# Calculated effective hole masses of crystals that contain oxygen

We calculated the effective hole masses of 8 crystals that contain oxygen with vdW-DF2, using SIESTA, and collected the results in the table below. The crystal structures used here had been relaxed beforehand with PBE. The mean atomic mass column is derived from the formula alone and is not part of the computed results.

| crystal | structure | hole mass (mₑ) | mean atomic mass (u) |
|---|---|---|---|
| CrInO3 | R3c | 3.0 | 43.0 |
| LuYTa2O8 | P2 | 2.9 | 62.8 |
| GaIn2BiO6 | R3 | 2.8 | 60.4 |
| WSnO5 | Pmn2_1 | 2.7 | 54.6 |
| AlGaIn2O6 | R3 | 1.8 | 42.2 |
| LaSc2BiO6 | P-3m1 | 1.6 | 53.4 |
| Mg4Zn3O7 | R-3m | 1.2 | 29.0 |
| MgZn3O4 | P-43m | 0.7 | 35.6 |

The largest effective hole mass in the table belongs to CrInO3 (3.0 mₑ), and the smallest to MgZn3O4 (0.7 mₑ). The mean atomic mass and the effective hole mass mostly move together here. A crystal with a higher mean atomic mass usually also has a larger effective hole mass.

For GaIn2BiO6 against CrInO3 it works the other way: the higher mean atomic mass belongs to GaIn2BiO6 (60.4 u against 43.0 u), but the effective hole mass of GaIn2BiO6 is smaller (2.8 mₑ against 3.0 mₑ). CrInO3 and AlGaIn2O6 have nearly the same mean atomic mass (43.0 u and 42.2 u), but clearly different effective hole masses: 3.0 mₑ for CrInO3 and 1.8 mₑ for AlGaIn2O6.

These results do not tell us which of the crystals can be made. Some of them exist only on paper.